The table below summarises the change in volume per atom, maximum gap near the Fermi level, maximum atomic spin moment and distance to the site's neighbours of 8 zinc-doped crystals that contain oxygen. All values were obtained from r2SCAN calculations performed in the unnamed code.

```
crystal	crystal structure	defect	change in volume (%)	max. gap near the Fermi level (eV)	max. spin moment of an atom (μB)	mean distance to neighbours (Å)
Sr2TaAlO6	Fm-3m	Zn-doped, cell of 40 atoms	1.48	3.866	0.178	1.985
AlGaIn2O6	P-6m2	Zn-doped, cell of 40 atoms	1.06	2.136	0.156	1.994
MgAl2O4	spinel	Zn-doped, cell of 56 atoms	0.87	5.322	0.155	2.035
NbInO4	P2/c	Zn-doped, cell of 24 atoms	-1.36	3.716	0.142	2.124
YAl3B4O12	R32	Zn-doped, cell of 40 atoms	2.10	5.686	0.131	2.032
ScGaCu2O4	P-3m1	Zn-doped, cell of 32 atoms	0.86	1.708	0.119	2.122
AlAgO2	Pna2_1	Zn-doped, cell of 32 atoms	0.66	1.085	0.108	1.941
YAlO3	R32	Zn-doped, cell of 40 atoms	1.64	4.680	0.104	2.199
```

On the whole, the data show a positive tendency, with a larger change in volume per atom mostly found alongside a larger maximum gap near the Fermi level. Comparing Zn-doped MgAl2O4 with Zn-doped Sr2TaAlO6 illustrates a departure from the trend. With a maximum gap near the Fermi level of 5.322 eV against 3.866 eV, Zn-doped MgAl2O4 might be expected to follow the pattern, yet its change in volume per atom of 0.87 % is smaller than the 1.48 % found for Zn-doped Sr2TaAlO6. Zn-doped YAl3B4O12 shows the largest change in volume per atom of the set (2.10 %). At the other end lies Zn-doped NbInO4, with -1.36 %.